Calculated values of the effective electron mass, band gap and mean nearest-neighbour distance for 9 crystals of three elements are summarized below. The calculations used vdW-DF2 as implemented in SIESTA.

| crystal | structure | electron mass (mₑ) | band gap (eV) | mean nearest-neighbour distance (Å) |
|---|---|---|---|---|
| Li4BrCl3 | Cmmm | 0.444 | 5.3 | 2.638 |
| Ca2NCl | R-3m | 0.719 | 2.5 | 2.613 |
| CaZrO3 | Cm | 1.234 | 3.0 | 2.136 |
| CdSnF6 | R-3 | 0.517 | 3.2 | 2.085 |
| MgZrO3 | Cm | 1.552 | 2.8 | 2.063 |
| SnSiO4 | C222_1 | 0.527 | 2.2 | 1.732 |
| VAsO5 | P-1 | 4.000 | 1.3 | 1.725 |
| B2PN | P-6m2 | 0.194 | 0.8 | 1.722 |
| H9C14I | Pnma | 2.874 | 2.4 | 1.211 |

A larger band gap is mostly accompanied by a larger mean nearest-neighbour distance in this set, though not in every case. Compared with Ca2NCl, CdSnF6 has a larger band gap (3.2 eV versus 2.5 eV) but a mean nearest-neighbour distance that is smaller (2.085 Å versus 2.613 Å), contrary to the general tendency. A further exception is found for H9C14I and VAsO5: H9C14I has the larger band gap (2.4 eV against 1.3 eV), yet its mean nearest-neighbour distance of 1.211 Å is smaller than the value of 1.725 Å for VAsO5. The values of the band gap span a range between B2PN, at 0.8 eV, and Li4BrCl3, at 5.3 eV.